## Results on surface energy, work function and band gap for films that contain zinc

Below are the surface energy, work function and band gap of 16 films that contain zinc. All values come from PBE calculations run in Quantum ESPRESSO.

```
crystal          crystal structure    film  surface energy (J/m²)  work function (eV)  band gap (eV)
ZnHgO2(110)                   Cmmm  12.2 Å                    0.2               5.678           0.00
ZnNiSn2(10-10)               P-3m1  14.7 Å                    0.7               4.294           0.00
Sr2ZnPdSi6(010)                 Cm   4.4 Å                    0.7               3.875           0.00
ZnPtSn2(11-20)               P-3m1   6.6 Å                    0.7               4.444           0.00
Zn2Al5(100)                   C2/m   9.4 Å                    0.8               3.987           0.00
Zn2CoAu(110)                P4/mmm   6.6 Å                    1.1               4.762           0.00
ScZnAlPd(110)                F-43m   9.0 Å                    1.2               4.055           0.00
ZnIr2Si2(0001)               P-3m1   5.5 Å                    1.2               5.039           0.00
ZnCo(10-10)                 P6/mmm   7.1 Å                    1.3               4.571           0.00
ZnPt3(111)              Cu3Au type   4.5 Å                    1.5               5.312           0.00
ZrNbZn2(010)                  Amm2   6.3 Å                    1.6               3.599           0.00
ZnNi(110)                   P4/mmm   9.6 Å                    1.6               4.455           0.00
ZnCu4(110)                    I4/m   4.1 Å                    1.6               4.229           0.00
Ti2Zn(110)                  I4/mmm   8.5 Å                    1.9               4.220           0.00
ZnSiN2(11-20)                 R-3m   4.3 Å                    2.3               4.494           0.00
MgZn3O4(010)                  Amm2   4.0 Å                    2.6               5.580           0.00
```

Ranked by surface energy, MgZn3O4(010) stands at the top with 2.6 J/m² and ZnHgO2(110) at the bottom with 0.2 J/m². As far as this table goes, knowing the surface energy says little about the work function.